Crystals of space group P-3m1: elastic constant C13 and minimum optical phonon frequency

The table lists 10 crystals of space group P-3m1 with their elastic constant C13 and minimum optical phonon frequency. All values were calculated with PBE in the unnamed plane-wave code.

| crystal | C13 (GPa) | min. optical phonon at Γ (cm⁻¹) |
|---|---|---|
| NbMoN2 | 187 | 188.25 |
| LaScAl2O6 | 144 | 104.67 |
| Fe3Co2Ni | 103 | 85.46 |
| La2Al3BiO9 | 93 | -115.21 |
| YAl2N3 | 80 | 132.91 |
| AuRhSn2 | 69 | 75.62 |
| AgPtSn2 | 59 | 67.39 |
| CuAuSn2 | 52 | 76.13 |
| Ge3TeS2 | 36 | -125.46 |
| Eu3Te2S | 26 | 60.97 |

NbMoN2 has the highest elastic constant C13, with 187 GPa. Eu3Te2S has the lowest, with 26 GPa. A higher elastic constant C13 tends to go with a higher minimum optical phonon frequency. The rule does not hold for every pair. La2Al3BiO9 and CuAuSn2 go against this tendency. La2Al3BiO9 has the higher elastic constant C13 of the two (93 GPa against 52 GPa). Yet its minimum optical phonon frequency is lower (-115.21 cm⁻¹ against 76.13 cm⁻¹). Imaginary phonon frequencies are listed here as negative values. Where one occurs, the structure is not stable in this form.